The table lists the change in volume per atom and distance to the site's neighbours of 9 boron-doped crystals that contain sulfur, calculated with MACE-MPA-0 in MACE 0.3.16.

```
crystal        crystal structure                                                               defect  change in volume (%)  mean distance to neighbours (Å)
ZnS                     wurtzite                                            B-doped, cell of 36 atoms                -3.059                            1.979
Nb2CS                   P6_3/mmc                                            B-doped, cell of 32 atoms                -0.261                            2.244
SiGeS4                       I-4                                            B-doped, cell of 30 atoms                -2.882                            1.941
GeS2                        Fdd2                                            B-doped, cell of 36 atoms                -1.218                            1.944
Ni2SeS                     P-6m2                                            B-doped, cell of 36 atoms                -1.718                            2.030
Zr2CS                   P6_3/mmc                                            B-doped, cell of 32 atoms                 0.669                            2.366
Nb4PC2S                    P-6m2  B-doped, +2.4% biaxial strain in the (0001) plane, cell of 32 atoms                 0.061                            2.282
ZnAlGaS4                     I-4                                            B-doped, cell of 35 atoms                -3.259                            1.983
Zn3Hg3Te2Se3S               P31m                                            B-doped, cell of 36 atoms                -1.995                            2.225
```

Of all entries, B-doped Zr2CS has the largest distance to the site's neighbours (2.366 Å) and B-doped SiGeS4 the smallest distance to the site's neighbours (1.941 Å). Crystals with a larger distance to the site's neighbours mostly have a larger change in volume per atom as well. B-doped ZnAlGaS4 and B-doped SiGeS4 run counter to this tendency. The distance to the site's neighbours of B-doped ZnAlGaS4 (1.983 Å) exceeds that of B-doped SiGeS4 (1.941 Å), whereas the change in volume per atom of B-doped ZnAlGaS4 (-3.259 %) is smaller than that of B-doped SiGeS4 (-2.882 %). B-doped Zn3Hg3Te2Se3S is another exception: it has the larger distance to the site's neighbours (2.225 Å against 1.944 Å for B-doped GeS2), yet its change in volume per atom is smaller (-1.995 % against -1.218 %). Similar distances to the site's neighbours do not guarantee similar changes in volume per atom: B-doped SiGeS4 has 1.941 Å and -2.882 %, B-doped GeS2 has 1.944 Å and -1.218 %. For the 3 entries that contain carbon, the mean distance to the site's neighbours comes to 2.297 Å. The other entries average 2.017 Å.